We begin with a table of 6 crystals of space group P2_12_12_1 and their mean nearest-neighbour distance, density and lattice parameter b. The values come from calculations with PET-OMat-S+D3(BJ), carried out in UPET. The column with the mean atomic mass is not calculated. Its values follow from the formula of each crystal.

```
crystal  mean atomic mass (u)  mean nearest-neighbour distance (Å)  density (g/cm³)  b (Å)
LuAgSe2                   110                               2.6948             7.98   6.66
LaAgSe2                   101                               2.7515             6.31   6.68
YAgSe2                     89                               2.7153             6.18   6.67
ScAgSe2                    78                               2.6537             6.03   6.61
KSi2BO6                    20                               1.6556             2.72   9.99
PHF2                       17                               1.5223             2.26   6.28
```

There is a tendency in the table for the mean atomic mass to be higher where the mean nearest-neighbour distance is larger. The tendency is not without exceptions. Compare LaAgSe2 with LuAgSe2: the mean nearest-neighbour distance of LaAgSe2, 2.7515 Å, is larger than the 2.6948 Å of LuAgSe2, and yet the mean atomic mass of LaAgSe2, 101 u, is lower than that of LuAgSe2, 110 u.

A clear trend appears in ScAgSe2 2.6537 Å, YAgSe2 2.7153 Å, LaAgSe2 2.7515 Å, where only one element changes down a group: the mean nearest-neighbour distance increases from each crystal to the next. The mean nearest-neighbour distance ranges from 1.5223 Å for PHF2 to 2.7515 Å for LaAgSe2.